**Elastic constant C44, basal-plane phonon-limited resistivity at 300 K and Debye temperature for a set of crystals of space group P6/mmm**

Listed below are the elastic constant C44, basal-plane phonon-limited resistivity at 300 K and Debye temperature of 11 crystals of space group P6/mmm. All values were obtained from calculations with r2SCAN in the unnamed plane-wave code.

| crystal | C44 (GPa) | basal-plane phonon-limited resistivity at 300 K (μΩ cm) | elastic Debye temperature (K) |
|---|---|---|---|
| TiB2 | 266.2 | 6 | 1231 |
| ZrB2 | 256.3 | 5 | 942 |
| VB2 | 235.2 | 9 | 1164 |
| NbB2 | 229.0 | 10 | 872 |
| TaB2 | 226.6 | 12 | 650 |
| LuB2 | 185.7 | 10 | 632 |
| CoSn | 78.9 | 52 | 393 |
| MgB2 | 74.6 | 7 | 1068 |
| Ti | 64.8 | 58 | 499 |
| Hf | 58.9 | 35 | 268 |
| LaCu2 | 17.6 | 17 | 189 |

The lowest basal-plane phonon-limited resistivity at 300 K is obtained for ZrB2, with 5 μΩ cm, and the highest for Ti, with 58 μΩ cm. A higher Debye temperature tends to go with a lower basal-plane phonon-limited resistivity at 300 K in this table. An exception is found in Ti and LaCu2: Ti has the higher Debye temperature of the two (499 K against 189 K), yet its basal-plane phonon-limited resistivity at 300 K is higher than that of LaCu2 (58 μΩ cm against 17 μΩ cm). The 7 crystals that contain boron have a mean basal-plane phonon-limited resistivity at 300 K of 8 μΩ cm, the others one of 40 μΩ cm.